For 15 crystals of two elements we compute the formation energy, density and mean nearest-neighbour distance with LDA in VASP. The table gives the values. As a rule, LDA yields volumes a little below the measured ones and densities a little above them.

| crystal | formation energy (eV/atom) | density (g/cm³) | mean nearest-neighbour distance (Å) |
|---|---|---|---|
| VO2 (rutile) | −2.77 | 4.92 | 1.88 |
| Ga2Te3 (Cc) | −0.25 | 5.84 | 2.58 |
| ScGa3 (Cu3Au type) | −0.57 | 6.60 | 2.83 |
| ZrGe (rock salt) | −0.84 | 7.01 | 2.69 |
| WO3 (P-42_1m) | −2.49 | 7.03 | 1.81 |
| LuSe (wurtzite) | −1.16 | 7.74 | 2.65 |
| RuSe2 (CdI2 type) | −0.18 | 7.82 | 2.46 |
| PbS (NiAs type) | −0.57 | 7.83 | 2.94 |
| NbCu5 (R-3c) | 0.16 | 9.35 | 2.51 |
| FeNi3 (Cu3Au type) | −0.06 | 9.39 | 2.44 |
| CoSb (NiAs type) | −0.27 | 9.45 | 2.53 |
| Ta3Be2 (P4/mbm) | −0.15 | 13.76 | 2.34 |
| HgPd (P4/mmm) | −0.25 | 15.31 | 2.82 |
| AgAu (WC type) | −0.03 | 15.46 | 2.84 |
| AuPt7 (Fm-3m) | 0.03 | 21.55 | 2.77 |

Sorting by formation energy, we find that the density mostly rises along with it. A case that does not fit is the comparison of Ga2Te3 (formation energy −0.25 eV/atom, density 5.84 g/cm³) with LuSe (formation energy −1.16 eV/atom, density 7.74 g/cm³), where the higher formation energy is accompanied by a lower density. The density spans from 4.92 g/cm³ for VO2 to 21.55 g/cm³ for AuPt7.